This exercise uses 11 crystals of space group Pm that contain oxygen. Their effective electron mass, formation energy and band gap come from calculations with PBEsol in Quantum ESPRESSO. The mean atomic mass does not come from the calculations. It is found from the formula alone.

```
crystal,mean atomic mass (u),electron mass (mₑ),formation energy (eV/atom),band gap (eV)
CdSnH2O4,37.14,0.241,-1.3658,1.1
Cs2PNO6,40.68,1.045,-1.6093,3.1
ZnGa2In2CdO8,48.20,0.170,-1.6445,0.9
Mg3Zn4CdO8,35.93,0.201,-1.8352,0.9
MgZnGa2In2O8,41.91,0.220,-1.9044,1.6
Zn2AlGa2InO8,38.57,0.224,-1.9186,1.5
AlGa2InO6,37.72,0.270,-2.0662,1.9
K2La2SiC3O12,30.61,1.005,-2.2687,3.3
NaLiHf4Bi2O12,67.69,0.876,-2.7394,3.4
BaTi2PbO6,53.63,0.815,-2.8118,1.9
Ba2Sc4ZrHfO12,45.81,1.410,-3.3964,3.4
```

Crystals with a larger band gap mostly have a larger effective electron mass as well. MgZnGa2In2O8 has a larger band gap than CdSnH2O4 (1.6 eV against 1.1 eV). Yet its effective electron mass is smaller: 0.220 mₑ against 0.241 mₑ. Likewise, NaLiHf4Bi2O12 does not follow the trend when set beside Cs2PNO6. It has a larger band gap (3.4 eV against 3.1 eV). Yet its effective electron mass is smaller (0.876 mₑ against 1.045 mₑ). Split the table in two. The 3 crystals that contain cadmium have a mean band gap of 1.0 eV. The rest have 2.5 eV.